**Calculated Young's modulus, volume per atom and elastic constant C44 of crystals that contain nitrogen**

Listed below are 8 crystals that contain nitrogen with their Young's modulus, volume per atom and elastic constant C44, as obtained from PBE+D3(BJ) calculations in VASP 6.6.1.

| crystal | Young's modulus (GPa) | volume per atom (Å³) | C44 (GPa) |
|---|---|---|---|
| Zn2IN (P3m1) | 39.6 | 19.6 | 1.4 |
| Zn2BrN (P3m1) | 43.9 | 17.7 | 3.3 |
| InBSbN (P-6m2) | 75.3 | 19.2 | 6.3 |
| Zr2BrN2Cl (R3m) | 64.0 | 17.9 | 9.8 |
| InBPN (R3m) | 191.0 | 13.8 | 51.8 |
| CaMgHN (I4_1md) | 139.2 | 13.0 | 55.9 |
| MgSiN2 (R3m) | 212.4 | 10.8 | 56.5 |
| GaN (wurtzite) | 264.5 | 11.5 | 89.9 |

The table shows a tendency for the elastic constant C44 to be higher in crystals whose Young's modulus is higher. The tendency does not hold in every case. Compare InBSbN and Zr2BrN2Cl: the former has the higher Young's modulus (75.3 GPa against 64.0 GPa), but its elastic constant C44 is lower (6.3 GPa against 9.8 GPa). The calculations say nothing about whether all of these crystals can be prepared. Some are purely hypothetical.